The mean nearest-neighbour distance, minimum optical phonon frequency and maximum zone-centre phonon frequency without LO shift of 19 crystals of two elements were computed at the PBE+D3(BJ) level with VASP 6.6.1. The table below collects the results.

| crystal | mean nearest-neighbour distance (Å) | min. optical phonon at Γ (cm⁻¹) | max. phonon at Γ, no LO shift (cm⁻¹) |
|---|---|---|---|
| SiS2 (P4_2/nmc) | 2.15 | 46.5 | 641.88 |
| SiS2 (P2_1/c) | 2.14 | 80.4 | 590.54 |
| As2S3 (C2/m) | 2.38 | 62.3 | 340.20 |
| HfS2 (P6_3mc) | 2.54 | 20.0 | 333.22 |
| ZrS2 (CdI2 type) | 2.56 | 157.2 | 324.28 |
| CuBr (I4_1/amd) | 2.26 | -79.0 | 315.63 |
| SiTe2 (CdI2 type) | 2.71 | 84.1 | 300.66 |
| In2S3 (P-3m1) | 2.58 | -90.3 | 290.82 |
| HgS (wurtzite) | 2.56 | 21.4 | 280.64 |
| CuCl (P4/nmm) | 2.38 | 46.6 | 249.37 |
| Ga2Cu (P4/mmm) | 2.51 | 70.3 | 248.11 |
| ZnSe (P4/nmm) | 2.52 | 82.9 | 243.76 |
| BeCl2 (fluorite) | 2.57 | -303.3 | 226.84 |
| InSe (R3m) | 2.66 | 38.6 | 222.47 |
| GaSb (wurtzite) | 2.65 | 36.5 | 221.58 |
| HfTe2 (CdI2 type) | 2.87 | 102.8 | 185.00 |
| PdTe2 (CdI2 type) | 2.71 | 74.1 | 182.56 |
| InAs (NiAs type) | 2.85 | 76.4 | 138.62 |
| BaI2 (Pnma) | 3.49 | 25.7 | 108.91 |

Of all entries, the mean nearest-neighbour distance of BaI2 was largest (3.49 Å), and that of SiS2 (P2_1/c) was smallest (2.14 Å). Maximum zone-centre phonon frequency without LO shift and mean nearest-neighbour distance tended to move in opposite directions: where the maximum zone-centre phonon frequency without LO shift was higher, the mean nearest-neighbour distance was mostly smaller. ZrS2 was an exception when compared with CuCl. Its maximum zone-centre phonon frequency without LO shift was higher, 324.28 cm⁻¹ against 249.37 cm⁻¹, and yet its mean nearest-neighbour distance was larger, 2.56 Å against 2.38 Å. For the phonon frequencies below, imaginary modes were recorded with a negative sign. The presence of such a mode showed that the structure did not correspond to a stable form.